Mean nearest-neighbour distance and effective hole mass of crystals that contain titanium

Using r2SCAN in the unnamed code, we obtained the mean nearest-neighbour distance and effective hole mass of 9 crystals that contain titanium. The table shows them.

```
crystal                mean nearest-neighbour distance (Å)  hole mass (mₑ)
TiZn2GeO6 (R3)                                      1.8970             2.7
TiC2O6 (C222)                                       1.4161             2.0
TiZnO3 (R-3)                                        1.9005             1.5
TiSiC2 (R3m)                                        1.9299             1.4
TiZnCS (R3m)                                        2.0280             1.0
Ti2GaPt2Sb (I-42d)                                  2.5852             0.8
TiCoSb (half-Heusler)                               2.5343             0.7
TiSi3C4 (P3m1)                                      1.9062             0.7
ZrTi2Pb3O9 (P4/mmm)                                 2.1329             0.5
```

The mean nearest-neighbour distance largely runs against the effective hole mass. Crystals with a larger effective hole mass mostly show a smaller mean nearest-neighbour distance. TiZnCS and TiSi3C4 go against this trend. The effective hole mass of TiZnCS is larger (1.0 mₑ against 0.7 mₑ). Yet its mean nearest-neighbour distance is larger: 2.0280 Å against 1.9062 Å. The 4 crystals that contain oxygen have a mean effective hole mass of 1.7 mₑ. The others have a mean of 0.9 mₑ.